### Crystals of space group Fm-3m: elastic constant C12, Young's modulus and elastic constant C44

Calculations with MACE-MPA-0 in MACE 0.3.16 gave the elastic constant C12, Young's modulus and elastic constant C44 of 13 crystals of space group Fm-3m, which are collected in this table.

| crystal | C12 (GPa) | Young's modulus (GPa) | C44 (GPa) |
|---|---|---|---|
| NaLi3 | 10 | 11.7 | 9 |
| Li3Cd | 16 | 28.8 | 24 |
| Li3In | 19 | 38.6 | 27 |
| Ba2ScNbSe6 | 31 | 39.6 | 10 |
| Li6ZnCl8 | 23 | 44.4 | 21 |
| Cs2NaCrF6 | 27 | 48.0 | 24 |
| CuAg7 | 77 | 75.5 | 43 |
| Ba2MgTeO6 | 77 | 156.6 | 84 |
| Zr6AlSnC2 | 88 | 167.9 | 67 |
| Sr2MgReO6 | 82 | 172.4 | 69 |
| Sr2MgMoO6 | 86 | 193.8 | 83 |
| SrCaZr2O6 | 78 | 215.4 | 66 |
| BaSrZr2O6 | 80 | 218.8 | 74 |

The calculated Young's modulus was highest for BaSrZr2O6 (218.8 GPa) and lowest for NaLi3 (11.7 GPa). Where the Young's modulus was higher, the elastic constant C12 was usually higher too. The tendency did not hold for SrCaZr2O6 and Zr6AlSnC2. SrCaZr2O6 had a Young's modulus of 215.4 GPa and an elastic constant C12 of 78 GPa, while Zr6AlSnC2 had 167.9 GPa and 88 GPa, so the higher Young's modulus came with the lower elastic constant C12. In the comparison of BaSrZr2O6 with Sr2MgMoO6, the tendency was broken as well. The Young's modulus of BaSrZr2O6 was higher than that of Sr2MgMoO6 (218.8 GPa against 193.8 GPa), but its elastic constant C12 was lower (80 GPa against 86 GPa).